**Crystals that contain strontium: calculated mean nearest-neighbour distance, band gap and formation energy**

Here we give the mean nearest-neighbour distance, band gap and formation energy for 8 crystals that contain strontium. These are calculated values, obtained with HSE06 in the unnamed code.

```
crystal	structure	mean nearest-neighbour distance (Å)	band gap (eV)	formation energy (eV/atom)
SrCuAgGe2	I-4m2	2.70	0.00	-0.331
KSrTi2O6	P4/mmm	2.11	0.00	-2.724
SrAlGaSe4	P4/nbm	2.53	2.76	-1.318
Sr2HgPt	R3m	3.02	0.00	-0.578
Ba3SrNb2O9	P-3m1	2.16	4.55	-2.991
SrReF6	R-3m	2.04	4.09	-2.951
Sr4Ca2Li3Pt3	P1	2.84	0.00	-0.525
SrRhAs	P6_3/mmc	2.71	0.00	-0.916
```

- In this set, a larger mean nearest-neighbour distance generally comes with a higher formation energy, although the relation is not strict.
- Compare Sr2HgPt and SrCuAgGe2. The mean nearest-neighbour distance of Sr2HgPt (3.02 Å) is larger than that of SrCuAgGe2 (2.70 Å), but the formation energy of Sr2HgPt (-0.578 eV/atom) is lower than that of SrCuAgGe2 (-0.331 eV/atom).
- Of all the crystals in the table, Sr2HgPt has the largest mean nearest-neighbour distance (3.02 Å) and SrReF6 has the smallest mean nearest-neighbour distance (2.04 Å).